12 crystals of four elements listed. Their band gap and effective hole mass were calculated with r2SCAN, run in VASP. Note on geometry. Relaxed earlier with PBEsol, a different method.

| crystal | band gap (eV) | hole mass (mₑ) |
|---|---|---|
| LaYTa2O8 (P2) | 4.43 | 2.101 |
| Y6TaNbO14 (C2/m) | 3.43 | 1.786 |
| LuNbSi2O8 (I-4m2) | 3.26 | 2.352 |
| Sc3Al2GaN6 (Cm) | 2.98 | 1.545 |
| CsKMnF4 (I4mm) | 2.66 | 1.276 |
| ZnAlGaSe4 (I-4) | 2.54 | 0.383 |
| SiGe2SnO8 (P2/m) | 2.47 | 1.426 |
| ScZnInO4 (R3m) | 2.36 | 1.905 |
| Sr2TaBiO6 (Pmm2) | 2.07 | 1.176 |
| AlGa2AsP2 (I-4m2) | 1.75 | 0.241 |
| YSc2In2N5 (R3m) | 1.64 | 0.429 |
| MgZnCd2Te4 (Cm) | 1.63 | 0.335 |

Crystals with a larger effective hole mass mostly have a larger band gap too. Not without exceptions. Compare ScZnInO4 and CsKMnF4. ScZnInO4 has the larger effective hole mass, 1.905 mₑ against 1.276 mₑ. But its band gap is smaller, 2.36 eV against 2.66 eV. Effective hole mass runs from 0.241 mₑ for AlGa2AsP2 up to 2.352 mₑ for LuNbSi2O8. 6 crystals contain oxygen. Their mean effective hole mass is 1.791 mₑ. The others average 0.702 mₑ.